### Crystals of space group R3: minimum optical phonon frequency, Debye temperature and elastic constant C11

Calculated values of minimum optical phonon frequency, Debye temperature and elastic constant C11 for 9 crystals of space group R3 follow. Method: PET-OMat-S. Program: UPET.

```
crystal     min. optical phonon at Γ (cm⁻¹)  elastic Debye temperature (K)  C11 (GPa)
TaWMoN3                              179.00                            553        609
ScAlFe2O6                            185.19                            686        330
Al4Pt3Rh                              91.91                            350        285
LaFe2SbO6                             63.10                            391        218
ScBBi2O6                              86.71                            292        178
Hf3Nb3SnSb                            77.05                            230        172
In8AsN7                               59.69                            337        150
AlGa2As3                              58.67                            335        118
In7As6P                               56.46                            243         90
```

A higher elastic constant C11 tends to go with a higher minimum optical phonon frequency. The tendency fails for TaWMoN3 compared with ScAlFe2O6: elastic constant C11 609 GPa against 330 GPa, yet minimum optical phonon frequency 179.00 cm⁻¹ against 185.19 cm⁻¹, so its minimum optical phonon frequency is lower despite its higher elastic constant C11. Averaged over the 3 crystals that contain arsenic, the minimum optical phonon frequency is 58.27 cm⁻¹. Over the others it is 113.83 cm⁻¹. The minimum optical phonon frequency ranges from 56.46 cm⁻¹ for In7As6P to 185.19 cm⁻¹ for ScAlFe2O6.